Crystals that contain mercury compared by mean nearest-neighbour distance and density

We report here the mean nearest-neighbour distance and density of 12 crystals that contain mercury. Each value comes from a PBEsol calculation run in VASP.

```
crystal             mean nearest-neighbour distance (Å)  density (g/cm³)
Mg2Hg (Pnma)                                      2.878             6.66
ZnHg2Te3 (P3m1)                                   2.726             7.27
MgHg2Te2Se (Imm2)                                 2.714             6.59
MgZnHg2Se4 (P-4m2)                                2.551             6.32
CdHg4S5 (I-4m2)                                   2.543             7.03
Zn2CdHg3Te3S3 (Cm)                                2.484             6.65
Cu2HgGeS4 (Ama2)                                  2.287             5.53
Cu4HgSe2S3 (Cm)                                   2.271             6.12
Lu2HgO4 (I4/mmm)                                  2.024             9.65
MgCoHg2O4 (Cm)                                    2.015             8.13
Mg3HgO4 (Cm)                                      1.998             5.33
HgGeH2O4 (Pmc2_1)                                 1.411             7.29
```

Among these crystals, Lu2HgO4 has the highest density (9.65 g/cm³), while Mg3HgO4 has the lowest (5.33 g/cm³). No clear connection between the mean nearest-neighbour distance and the density can be seen in these data.